## Results for point defects in crystals that contain zinc: gap between filled and empty levels and maximum atomic spin moment

For 7 point defects in crystals that contain zinc, the gap between filled and empty levels and maximum atomic spin moment were calculated with HSE06 using VASP, and the results are collected in the table below. The geometries used here were obtained from an earlier relaxation with r2SCAN.

| crystal | crystal structure | defect | gap between filled and empty levels (eV) | max. spin moment of an atom (μB) |
|---|---|---|---|---|
| ZnTe | wurtzite | Cr-doped, cell of 36 atoms | 0.0 | 3.87 |
| ZnSnP2 | I-42d | W-doped, cell of 32 atoms | 1.0 | 1.30 |
| ZnS | wurtzite | Pt-doped, cell of 36 atoms | 1.3 | 1.05 |
| Cu2ZnSnS4 | I-42m | Nb-doped, cell of 32 atoms | 0.8 | 0.75 |
| Mg2ZnO3 | P-6m2 | Cu-doped, cell of 36 atoms | 3.3 | 0.73 |
| MgZn2Te3 | P3m1 | Sb-doped, cell of 24 atoms | 0.1 | 0.31 |
| MgZn2O3 | Pmm2 | 12.5% Ag | 0.0 | 0.28 |

There is no obvious connection between the maximum atomic spin moment and the gap between filled and empty levels of these crystals.